**Computed values of maximum zone-centre phonon frequency without LO shift and elastic constant C11 for crystals of space group P4/mmm that contain aluminium**

The table lists the maximum zone-centre phonon frequency without LO shift and elastic constant C11 of 10 crystals of space group P4/mmm that contain aluminium, calculated with PET-MAD-S 1.6 in UPET.

| crystal | max. phonon at Γ, no LO shift (cm⁻¹) | C11 (GPa) |
|---|---|---|
| TaAl6Cu | 359 | 213.18 |
| Sc2AlGaP4 | 340 | 186.88 |
| Sc2AlGaSb4 | 220 | 99.95 |
| TiTaNbAl5 | 318 | 154.05 |
| TaVAl6 | 384 | 247.62 |
| Sc2AlGaAs4 | 248 | 152.56 |
| Al3CuRu2 | 391 | 272.31 |
| NbAlRu2 | 370 | 387.50 |
| TaAl6W | 381 | 220.66 |
| TiAl2Cu | 296 | 196.42 |

As a tendency, the maximum zone-centre phonon frequency without LO shift is higher in those crystals whose elastic constant C11 is higher. Compare NbAlRu2 and TaVAl6: the first has the higher elastic constant C11, 387.50 GPa against 247.62 GPa, but its maximum zone-centre phonon frequency without LO shift is lower, 370 cm⁻¹ against 384 cm⁻¹.